## Computed Drude plasma energy and minimum optical phonon frequency for a set of crystals of two elements

Using the unnamed code at the PBEsol level, the Drude plasma energy and minimum optical phonon frequency were computed for 9 crystals of two elements, and the table below reports them.

```
crystal    structure  Drude plasma energy (eV)  min. optical phonon at Γ (cm⁻¹)
InPd         WC type                       7.0                           120.45
OsO2          rutile                       3.4                           153.54
AlAg           P-3m1                       6.7                            57.40
CuRu         WC type                       7.3                           127.03
SrAl2    cubic Laves                       5.2                           131.19
Ti2Cd         I4/mmm                       3.4                           107.90
ZrW2     cubic Laves                       4.7                           134.69
MgRu2    cubic Laves                       4.8                           -90.32
V5Au            Cmmm                       3.9                           115.83
```

The minimum optical phonon frequency gives little indication of the Drude plasma energy here, since the two do not follow each other in any clear way. In the phonon table, a negative frequency stands for an imaginary one, which means that the structure is not stable in this form.